### Computed band gaps for a set of crystals that contain selenium

We calculate the band gaps of 11 crystals that contain selenium with mTASK, using VASP, and collect the results in the table below. A separate HSE06+D3 relaxation fixed the crystal structures before this step. Unlike the other columns, the mean atomic mass comes from the chemical formula, not from a calculation.

| crystal | band gap (eV) | mean atomic mass (u) |
|---|---|---|
| GaSe (R-3m) | 2.3 | 74.35 |
| Bi2TeSe2 (R-3m) | 1.7 | 140.70 |
| SiSe2 (CdI2 type) | 1.6 | 62.01 |
| Mo2SeS3 (Pm) | 1.4 | 61.18 |
| Mg2Al2Se5 (P-3m1) | 3.2 | 55.27 |
| Sb2TeSe2 (R-3m) | 1.0 | 105.81 |
| SeCO (R3m) | 5.7 | 35.66 |
| P4Se3S3 (P2_1) | 3.2 | 45.70 |
| Se2C (P4_2/mnm) | 3.5 | 56.65 |
| Ga7InTe3Se5 (P3m1) | 1.3 | 86.28 |
| H4SeCN2 (P2_1/c) | 5.7 | 15.38 |

The mean atomic mass and the band gap mostly move in opposite directions: where the mean atomic mass is higher, the band gap is usually smaller. The tendency breaks for GaSe and Mo2SeS3. With 74.35 u against 61.18 u, the mean atomic mass of GaSe is higher, yet its band gap (2.3 eV) is larger than that of Mo2SeS3 (1.4 eV). The trend also fails for Bi2TeSe2 and Ga7InTe3Se5. Here Bi2TeSe2 reaches a higher mean atomic mass than Ga7InTe3Se5 does (140.70 u and 86.28 u), while the band gap of Bi2TeSe2 is larger than that of Ga7InTe3Se5 (1.7 eV and 1.3 eV). Averaged over the 3 crystals that contain carbon, the band gap comes to 5.0 eV. The other crystals give a mean of 2.0 eV.